Point defects in crystals that contain zinc: calculated maximum gap near the Fermi level, change in volume per atom and distance to the site's neighbours

We calculate the maximum gap near the Fermi level, change in volume per atom and distance to the site's neighbours of 11 point defects in crystals that contain zinc with r2SCAN+SOC, using the unnamed plane-wave code, and collect the results in the table below.

| crystal | crystal structure | defect | max. gap near the Fermi level (eV) | change in volume (%) | mean distance to neighbours (Å) |
|---|---|---|---|---|---|
| ZnO | wurtzite | Te-doped, cell of 36 atoms | 1.018 | 3.5 | 2.34 |
| ZnTe | zinc blende | 12.5% Cd | 1.345 | 2.8 | 2.78 |
| ZnGeAs2 | I-42d | Te-doped, cell of 32 atoms | 0.385 | 2.8 | 2.68 |
| Zn2Si2As3P | C2 | Te-doped, cell of 32 atoms | 1.273 | 2.6 | 2.63 |
| Cu2ZnSnSe4 | I-42m | Ga-doped, cell of 40 atoms | 0.341 | 2.0 | 2.45 |
| ZnGeP2 | I-42d | In-doped, cell of 40 atoms | 1.435 | 1.6 | 2.52 |
| ZnGeO3 | R3c | Ga-doped, cell of 40 atoms | 2.586 | 0.9 | 1.98 |
| ZnSnO3 | R-3 | 7.14% Ta | 2.249 | 0.6 | 2.01 |
| Zn2GeSnN4 | Pc | Ga-doped, cell of 32 atoms | 1.242 | 0.2 | 1.94 |
| Cu2ZnSnS4 | I-4 | Ti-doped, cell of 40 atoms | 0.798 | -1.0 | 2.31 |
| ZnS | zinc blende | N-doped, cell of 32 atoms | 2.559 | -3.3 | 1.95 |

You can see a tendency for the distance to the site's neighbours to be larger where the change in volume per atom is larger. Te-doped ZnO does not fit this tendency: its change in volume per atom is larger than that of Te-doped Zn2Si2As3P (3.5 % against 2.6 %), yet its distance to the site's neighbours is smaller, 2.34 Å against 2.63 Å. The 3 crystals that contain oxygen have a mean distance to the site's neighbours of 2.11 Å. The others average 2.41 Å.